### Crystals of the CsCl type that contain bismuth: lattice parameter a and density

The table lists the lattice parameter a and density of 10 crystals of the CsCl type that contain bismuth, calculated with PBE in VASP 6.6.1.

| crystal | a (Å) | density (g/cm³) |
|---|---|---|
| RuBi | 3.40 | 13.05 |
| BiO | 3.22 | 11.17 |
| BiC | 3.24 | 10.58 |
| BBi | 3.37 | 9.50 |
| BiSe | 3.71 | 9.37 |
| BiAs | 3.70 | 9.34 |
| BeBi | 3.47 | 8.69 |
| BiS | 3.60 | 8.61 |
| ScBi | 3.73 | 8.14 |
| BaBi | 4.34 | 7.03 |

Across the table, the density tends to be lower in crystals whose lattice parameter a is larger. RuBi departs from this pattern relative to BiC. Its lattice parameter a is larger, 3.40 Å against 3.24 Å, while its density is higher, 13.05 g/cm³ against 10.58 g/cm³. The lattice parameter a hardly differs between RuBi (3.40 Å) and BBi (3.37 Å), while the density does: 13.05 g/cm³ against 9.50 g/cm³.